**A look at maximum gap near the Fermi level and change in volume per atom in germanium-doped crystals**

Calculations with PBEsol, run in VASP, supplied the maximum gap near the Fermi level and change in volume per atom of the 11 germanium-doped crystals collected in the table below.

| crystal | crystal structure | defect | max. gap near the Fermi level (eV) | change in volume (%) |
|---|---|---|---|---|
| Al2InN3 | P3m1 | Ge-doped, cell of 36 atoms | 0.5 | 0.23 |
| Si3SnC4 | P3m1 | Ge-doped, cell of 32 atoms | 1.0 | 0.84 |
| GaPbBO4 | Pnma | Ge-doped, cell of 28 atoms | 2.5 | −3.36 |
| ZrHfSi2O8 | I-4m2 | Ge-doped, cell of 36 atoms | 4.7 | 1.26 |
| AlAs | wurtzite | Ge-doped, cell of 36 atoms | 0.8 | 0.42 |
| MgAl2S4 | Pnma | Ge-doped, cell of 28 atoms | 1.7 | 0.66 |
| Al3InSbP3 | Pmm2 | Ge-doped, cell of 32 atoms | 0.4 | −1.31 |
| SrSi6N8 | Imm2 | Ge-doped, cell of 30 atoms | 1.3 | 6.04 |
| Mg2SiSnN4 | I-4 | Ge-doped, cell of 32 atoms | 2.3 | −2.21 |
| Ni2SiO4 | spinel | Ge-doped, cell of 28 atoms | 0.6 | 1.69 |
| BP | wurtzite | Ge-doped, cell of 36 atoms | 0.6 | 0.76 |

The maximum gap near the Fermi level spans a range from 0.4 eV for Ge-doped Al3InSbP3 up to 4.7 eV for Ge-doped ZrHfSi2O8. In this set of crystals, the change in volume per atom does not appear to depend in any clear way on the maximum gap near the Fermi level.